# Maximum shift of a host atom, defect formation energy and outward shift of the neighbours of aluminium vacancies

Below, 8 aluminium vacancies are compared by their maximum shift of a host atom, defect formation energy and outward shift of the neighbours. Every entry is a calculated result, obtained with r2SCAN in VASP 6.6.1.

```
crystal      crystal structure                                                 defect  max. shift of a host atom (Å)  defect formation energy (eV)  mean outward shift of neighbours (Å)
AlIr                 CsCl type                           Al vacancy, cell of 31 atoms                            0.1                         -0.16                                  0.01
TiAl3                     Cmmm  Al vacancy (next to 10 Al and 2 Ti), cell of 35 atoms                            0.1                          0.29                                 -0.03
Al10WMo                   P312             Al vacancy (site 3 of 5), cell of 35 atoms                            0.1                          2.11                                 -0.02
Al2Ru                     Fddd                           Al vacancy, cell of 23 atoms                            0.2                          3.59                                 -0.07
TiNbAl2Ru4              P4/mmm             Al vacancy (site 1 of 2), cell of 31 atoms                            0.0                          5.47                                  0.00
Sc3AlN4                   C2/m                           Al vacancy, cell of 31 atoms                            0.2                          8.17                                  0.18
Al2InN3                   P3m1             Al vacancy (site 3 of 4), cell of 47 atoms                            0.3                          9.25                                  0.20
TaNb3Al4O16               Immm             Al vacancy (site 1 of 2), cell of 23 atoms                            0.4                         13.10                                  0.23
```

- The maximum shift of a host atom ranges from 0.0 Å for the Al vacancy in TiNbAl2Ru4 to 0.4 Å for the Al vacancy in TaNb3Al4O16.
- Crystals with a larger maximum shift of a host atom tend to have a higher defect formation energy as well.
- The tendency does not hold for the Al vacancy in AlIr and the Al vacancy in TiNbAl2Ru4. Of the two, the Al vacancy in AlIr has the larger maximum shift of a host atom, at 0.1 Å compared with 0.0 Å. Its defect formation energy, however, is lower: -0.16 eV compared with 5.47 eV.

The defects carry no charge. Their energies are for exchange of atoms with the pure elements.